### Table of minimum direct gaps: crystals of space group P4mm that contain oxygen

For 15 crystals of space group P4mm that contain oxygen I calculated the minimum direct gaps with rev-vdW-DF2, using Quantum ESPRESSO. The results are in the table. The mean atomic mass column comes straight from the formula, not from the calculations.

<table>
<tr><th>crystal</th><th>mean atomic mass (u)</th><th>minimum direct gap (eV)</th></tr>
<tr><td>ZnGe2Sn3O6</td><td>55</td><td>1.31</td></tr>
<tr><td>CaCdSnO3</td><td>53</td><td>0.94</td></tr>
<tr><td>MgSn2O3</td><td>52</td><td>1.70</td></tr>
<tr><td>PbZrO3</td><td>69</td><td>2.63</td></tr>
<tr><td>MgPb2O3</td><td>81</td><td>1.94</td></tr>
<tr><td>MgGeSn4O6</td><td>56</td><td>1.08</td></tr>
<tr><td>AlBiO3</td><td>57</td><td>2.44</td></tr>
<tr><td>MgGe2Sn3O6</td><td>52</td><td>2.00</td></tr>
<tr><td>CdPb3O4</td><td>100</td><td>1.57</td></tr>
<tr><td>Mg2CdSnO4</td><td>43</td><td>1.04</td></tr>
<tr><td>MgPb3O4</td><td>89</td><td>1.95</td></tr>
<tr><td>MgGe2O3</td><td>36</td><td>1.57</td></tr>
<tr><td>MgCd2Sn3O6</td><td>58</td><td>0.83</td></tr>
<tr><td>GaTlO2</td><td>77</td><td>1.44</td></tr>
<tr><td>CaSnO2</td><td>48</td><td>1.83</td></tr>
</table>

Of all entries, PbZrO3 comes out with the largest minimum direct gap (2.63 eV). The smallest minimum direct gap is that of MgCd2Sn3O6, at 0.83 eV. I see no clear relation between minimum direct gap and mean atomic mass in this table. The minimum direct gap grows steadily down the group: MgGe2O3 1.57 eV, MgSn2O3 1.70 eV, MgPb2O3 1.94 eV.